This section turns to 6 crystals that contain tungsten, whose volume per atom, net spin moment per atom, density and formation energy were computed with PBEsol as implemented in Quantum ESPRESSO and are listed in the table that follows.

| crystal | structure | volume per atom (Å³) | net moment per atom (μB) | density (g/cm³) | formation energy (eV/atom) |
|---|---|---|---|---|---|
| FeCo2WP2 | Pmn2_1 | 11.23 | 0.378 | 10.3 | −0.552 |
| VW3O8 | Cmmm | 10.71 | 0.055 | 9.4 | −2.108 |
| Ti2VMn4W | R-3m | 12.40 | 0.047 | 9.2 | −0.299 |
| VWO4 | Immm | 10.36 | 0.004 | 8.0 | −2.259 |
| VWO4 | Pmn2_1 | 11.20 | 0.241 | 7.4 | −2.101 |
| V3WO8 | C2/m | 10.13 | 0.381 | 6.3 | −2.354 |

Within this set, Ti2VMn4W has the largest volume per atom, at 12.40 Å³, whereas V3WO8 has the smallest volume per atom, at 10.13 Å³. Sorted by volume per atom or by formation energy, the crystals stand in the same order throughout the table.